## Computed volume per atom, density and band gap for crystals of space group Pm-3m that contain antimony

Using VASP, the volume per atom, density and band gap of 6 crystals of space group Pm-3m that contain antimony were calculated with LAK. The results are tabulated below.

```
crystal    volume per atom (Å³)  density (g/cm³)  band gap (eV)
Cs12BiSb3                  51.3            4.390          0.913
Sr3SbN                     28.7            4.614          0.534
Sb                         31.7            6.373          0.000
Zn3SbN                     15.9            6.923          0.000
Ca3SbN                     23.3            3.650          0.692
Cs12Bi3Sb                  52.9            4.596          0.557
```

In general, the band gap is smaller where the density is higher. Not all crystals follow this pattern. For Cs12BiSb3, the density is 4.390 g/cm³ and thus higher than the 3.650 g/cm³ of Ca3SbN, while the band gap of Cs12BiSb3 (0.913 eV) is larger than that of Ca3SbN (0.692 eV).